# Volume per atom and elastic constant C12 for crystals that contain magnesium

The table below gives calculated volume per atom and elastic constant C12 for 14 crystals that contain magnesium, obtained with MACE-MPA-0+D3(BJ) as implemented in MACE.

```
crystal              volume per atom (Å³)  C12 (GPa)
MgZn3CdTe5 (R3m)                   30.776       35.6
MgTiO3 (R3c)                       10.336      122.7
MgZn2Se3 (P3m1)                    23.969       48.4
MgPbO2 (P4mm)                      16.991       92.0
MgTiCdSnO6 (R3)                    11.727      141.8
Mg2SiGeN4 (I-4)                    11.183      112.5
MgHgO2 (R-3m)                      13.532       44.8
MgZnSi2O6 (R3)                      8.969      151.0
MgZn4Te5 (R3m)                     29.530       37.4
MgSc4ZnO8 (F-43m)                  11.995      123.9
MgZnAl4O8 (F-43m)                   9.546      161.3
MgGeO3 (R-3c)                      11.021      105.5
Mg2AlAgSe4 (I-42m)                 25.096       48.1
Mg2Cd4Te3Se3 (P3m1)                31.173       36.1
```

At 31.173 Å³, the volume per atom of Mg2Cd4Te3Se3 is the largest in the table, whereas that of MgZnSi2O6, at 8.969 Å³, is the smallest. There is a broad tendency for a higher elastic constant C12 to go with a smaller volume per atom. MgSc4ZnO8 and MgGeO3 go against this tendency. The elastic constant C12 of MgSc4ZnO8 is higher (123.9 GPa compared with 105.5 GPa), but its volume per atom, at 11.995 Å³, is larger than the 11.021 Å³ of MgGeO3. Taking only the 3 crystals that contain tellurium, the mean volume per atom comes to 30.493 Å³. The other crystals give a mean of 14.033 Å³.